Below are volume per atom and density of 17 crystals of two elements, calculated with r2SCAN+rVV10 using VASP.

| crystal | volume per atom (Å³) | density (g/cm³) |
|---|---|---|
| BP (Fmm2) | 16.7 | 2.083 |
| Na3Sb (P6_3/mmc) | 28.6 | 2.765 |
| MoS3 (Pnma) | 24.4 | 3.271 |
| ZnO (P4_2/mnm) | 12.3 | 5.486 |
| ThB12 (Fm-3m) | 8.4 | 5.487 |
| MoSe2 (R3m) | 20.7 | 6.788 |
| SnAs (rock salt) | 23.5 | 6.835 |
| ZrN (NiAs type) | 12.5 | 6.994 |
| HfTe2 (P6_3/mmc) | 31.0 | 7.750 |
| Bi4Te3 (R-3m) | 35.0 | 8.259 |
| Nb3Cu (Cmmm) | 16.6 | 8.555 |
| NbAg (R-3m) | 17.4 | 9.587 |
| InBi2 (P6/mmm) | 30.7 | 9.601 |
| NbMo3 (Fm-3m) | 16.1 | 9.828 |
| InAu (rock salt) | 22.6 | 11.469 |
| WGe2 (I4/mmm) | 14.9 | 12.186 |
| FePt (P4/mmm) | 13.8 | 15.057 |

Bi4Te3 tops the table in volume per atom with 35.0 Å³, while ThB12 sits at the bottom with 8.4 Å³. Sorting by the volume per atom does not sort the density in any clear way. Dividing the mean atomic mass by the volume per atom gives the density. In u and Å³, multiplying by 1.6605 yields g/cm³. Similar volume per atom does not mean similar density: BP and Nb3Cu have 16.7 Å³ and 16.6 Å³, but 2.083 g/cm³ and 8.555 g/cm³.